# Mean nearest-neighbour distance, density and formation energy of crystals of three elements

The table lists 11 crystals of three elements together with their mean nearest-neighbour distance, density and formation energy, as calculated with PBE in GPAW.

```
crystal  structure  mean nearest-neighbour distance (Å)  density (g/cm³)  formation energy (eV/atom)
HfTa5C6      P-3m1                                2.245            13.99                     -0.7244
Cd2AgRh    Heusler                                2.851            10.14                     -0.0895
Ru4SiGe        P-6                                2.418             9.89                     -0.1228
HfNbGe2       R-3m                                2.656             9.06                     -0.3473
LuGaIn2     P4/mmm                                3.137             8.74                     -0.3565
HfTiH2          Pm                                1.914             8.36                     -0.3552
HfGeO4      P2_1/m                                1.884             7.37                     -2.4265
HgCdTe2      P-6m2                                2.822             6.58                     -0.1797
CsKAu2      P4/mmm                                3.534             6.42                     -0.3120
WGeO5         Amm2                                1.871             6.25                     -1.6857
ScAlO3        P3m1                                1.882             3.38                     -3.0888
```

- As a rough rule here, the larger the mean nearest-neighbour distance, the higher the formation energy.
- The trend does not hold for LuGaIn2 compared with Ru4SiGe. With 3.137 Å against 2.418 Å, LuGaIn2 has the larger mean nearest-neighbour distance, but its formation energy of -0.3565 eV/atom is lower than that of Ru4SiGe, which is -0.1228 eV/atom.
- The same happens with CsKAu2 and Cd2AgRh. At 3.534 Å, CsKAu2 has the larger mean nearest-neighbour distance (2.851 Å for Cd2AgRh), and still its formation energy of -0.3120 eV/atom is lower than the -0.0895 eV/atom found for Cd2AgRh.
- Compare WGeO5 and ScAlO3. Their mean nearest-neighbour distance values, 1.871 Å and 1.882 Å, are nearly equal, whereas their formation energy values, -1.6857 eV/atom and -3.0888 eV/atom, are clearly apart.